The table gives substitution energy and maximum gap near the Fermi level for 8 point defects in crystals that contain tungsten, calculated with PBE+D3(BJ) in GPAW.

| crystal | crystal structure | defect | substitution energy (eV) | max. gap near the Fermi level (eV) |
|---|---|---|---|---|
| W2SeS3 | P3m1 | In-doped, cell of 24 atoms | 5.010 | 0.43 |
| WMoSe3S | P3m1 | Bi-doped, cell of 24 atoms | 2.522 | 0.76 |
| CrWSe2S2 | P3m1 | As-doped, −2% biaxial strain in the (0001) plane, cell of 24 atoms | 1.590 | 0.24 |
| WSe2 | P6_3/mmc | Br-doped, cell of 24 atoms | 1.326 | 0.64 |
| W3MoTe2Se6 | P3m1 | Sb-doped, cell of 48 atoms | 1.077 | 0.60 |
| WMoTe2S2 | P3m1 | Sb-doped, cell of 24 atoms | 0.915 | 0.32 |
| WMo3Se4S4 | P3m1 | Ta-doped, cell of 36 atoms | -0.112 | 0.29 |
| W2MoS6 | Cm | Ta-doped, cell of 36 atoms | -0.613 | 0.79 |

The highest substitution energy is that of In-doped W2SeS3, at 5.010 eV, and the lowest is that of Ta-doped W2MoS6, at -0.613 eV. Knowing the substitution energy of a crystal here says little about its maximum gap near the Fermi level. For the 5 crystals that contain molybdenum, the substitution energy averages 0.758 eV. The remaining crystals average 2.642 eV. The defects are neutral, and their energies are for atoms exchanged with the pure elements.